Maximum gap near the Fermi level and maximum atomic spin moment for a set of point defects in crystals that contain oxygen

This table lists 10 point defects in crystals that contain oxygen with their maximum gap near the Fermi level and maximum atomic spin moment. All values were calculated with optB88-vdW in SIESTA. All structures were first relaxed with PBE, and these relaxed structures were used here.

| crystal | crystal structure | defect | max. gap near the Fermi level (eV) | max. spin moment of an atom (μB) |
|---|---|---|---|---|
| Zr2HfTiO8 | I-42m | Nb-doped, cell of 24 atoms | 3.029 | 0.6 |
| CaSnB2O6 | R-3 | Sb-doped, cell of 40 atoms | 1.955 | 0.2 |
| BaCuB2O5 | C2 | O vacancy (site 1 of 3), cell of 26 atoms | 2.445 | 0.5 |
| Si2N2O | Cmc2_1 | C-doped, cell of 30 atoms | 3.600 | 0.6 |
| HfO2 | Pca2_1 | P-doped, cell of 24 atoms | 1.694 | 0.5 |
| BPO4 | I-4 | Si-doped, cell of 30 atoms | 7.076 | 0.2 |
| LiTaO3 | R3c | Hg-doped, cell of 40 atoms | 2.850 | 0.4 |
| MgGaInO4 | R3m | Li-doped, cell of 28 atoms | 1.756 | 0.2 |
| LuYTa2O8 | P2 | Lu interstitial, cell of 25 atoms | 2.047 | 0.3 |
| TiO2 | Pnma | Ti vacancy, cell of 23 atoms | 2.001 | 0.8 |

At the top end of the maximum gap near the Fermi level range stands Si-doped BPO4 with 7.076 eV. The bottom end is P-doped HfO2 with 1.694 eV. As far as this table goes, maximum atomic spin moment does not follow maximum gap near the Fermi level in any clear way. The 3 crystals that contain boron have a mean maximum gap near the Fermi level of 3.825 eV. For the others, the mean is 2.425 eV.